### Table of volume per atom and density for crystals of two elements

This table gives calculated values of the volume per atom and density for 12 crystals of two elements. The calculations were carried out with PBE in the unnamed plane-wave code. The mean atomic mass is not a result of the calculations. It follows directly from the chemical formula.

| crystal | structure | volume per atom (Å³) | density (g/cm³) | mean atomic mass (u) |
|---|---|---|---|---|
| BeH2 | fluorite | 5.14 | 1.19 | 4 |
| BeO | wurtzite | 7.01 | 2.96 | 13 |
| LiF | rock salt | 8.42 | 2.56 | 13 |
| CuO | P2_1/c | 11.31 | 5.84 | 40 |
| CaB6 | C2/m | 12.05 | 2.06 | 15 |
| Ta2C | R-3m | 14.05 | 14.73 | 125 |
| V3Al13 | R32 | 15.53 | 3.37 | 31 |
| B3As5 | P-6m2 | 15.85 | 5.33 | 51 |
| Pb2C | antifluorite | 24.01 | 9.83 | 142 |
| CsRe2 | I4_1/amd | 26.92 | 10.39 | 168 |
| Sr2Cl3 | P-3m1 | 28.11 | 3.33 | 56 |
| Rb3H2 | R-3c | 36.87 | 2.33 | 52 |

A higher mean atomic mass usually goes together with a larger volume per atom in this table. A case that does not fit is that of Pb2C and Rb3H2. The mean atomic mass is 142 u for Pb2C and 52 u for Rb3H2, and the volume per atom is 24.01 Å³ and 36.87 Å³, so the crystal with the higher mean atomic mass here has the smaller volume per atom.